Point defects in crystals that contain tin: distance to the site's neighbours and density of states near the Fermi level

The table lists distance to the site's neighbours and density of states near the Fermi level for 9 point defects in crystals that contain tin, calculated with PBEsol in the unnamed code.

| crystal | crystal structure | defect | mean distance to neighbours (Å) | DOS within 0.4 eV of the Fermi level (states/eV per atom) |
|---|---|---|---|---|
| SiSn | Cm | 6.25% Ga | 2.471 | 0.13 |
| Si3Ge2Sn2C3 | R3m | 25% In | 2.568 | 0.13 |
| GeSn2C | Pmn2_1 | N-doped, cell of 32 atoms | 2.262 | 0.15 |
| CuAg2Sn | Pmn2_1 | Ga-doped, cell of 32 atoms | 2.804 | 0.27 |
| Cu3Ag3Sn2 | Pm | 16.7% Ni | 2.778 | 0.28 |
| CuAuSn2 | P-6m2 | Bi-doped, cell of 32 atoms | 2.917 | 0.33 |
| Au5Sn | R32 | Ti-doped, cell of 24 atoms | 2.896 | 0.41 |
| CoSn2 | I4/mcm | Pb-doped, cell of 24 atoms | 3.152 | 0.56 |
| Ni9Sn2Sb | P4/mmm | Pt-doped, cell of 48 atoms | 2.658 | 0.60 |

As distance to the site's neighbours rises, density of states near the Fermi level mostly rises too. Bi-doped CuAuSn2 and Pt-doped Ni9Sn2Sb break the pattern. The distance to the site's neighbours of Bi-doped CuAuSn2 is larger (2.917 Å against 2.658 Å), but its density of states near the Fermi level is lower (0.33 states/eV per atom against 0.60 states/eV per atom).